Each row of the table is one of 11 films that contain sodium. The columns hold minimum direct gap and mean nearest-neighbour distance, and these were computed in VASP 6.6.1 with r2SCAN.

| crystal | crystal structure | film | minimum direct gap (eV) | mean nearest-neighbour distance (Å) |
|---|---|---|---|---|
| NaZnSb(100) | P4/nmm | 6.6 Å | 0.41 | 2.81 |
| Na3Sb(0001) | P6_3/mmc | 4.8 Å | 1.00 | 3.04 |
| NaSbO2(001) | C2/c | 10.9 Å | 2.08 | 2.05 |
| NaInSe2(11-20) | R-3m | 7.9 Å | 2.31 | 2.69 |
| NaSbO3(11-20) | R-3 | 8.0 Å | 2.52 | 2.01 |
| NaNO2(110) | Imm2 | 11.9 Å | 2.84 | 1.55 |
| NaYS2(11-20) | R-3m | 3.9 Å | 3.59 | 2.61 |
| Na2TeO3(100) | Pma2 | 10.6 Å | 3.59 | 2.04 |
| NaReO4(001) | I4_1/a | 11.5 Å | 3.82 | 1.87 |
| Na2SeO4(010) | Fddd | 10.4 Å | 4.10 | 1.84 |
| NaMgF3(001) | Pnma | 10.7 Å | 6.87 | 2.01 |

For the mean nearest-neighbour distance, the two ends of the range are Na3Sb(0001) and NaNO2(110). Na3Sb(0001) sits at the top with 3.04 Å, and NaNO2(110) sits at the bottom with 1.55 Å. Most crystals with a larger mean nearest-neighbour distance have a smaller minimum direct gap. This is a tendency, not a strict rule. NaMgF3(001) and NaNO2(110) go against this tendency. NaMgF3(001) has the larger mean nearest-neighbour distance of the two (2.01 Å and 1.55 Å), but its minimum direct gap of 6.87 eV is larger than that of NaNO2(110), which is 2.84 eV.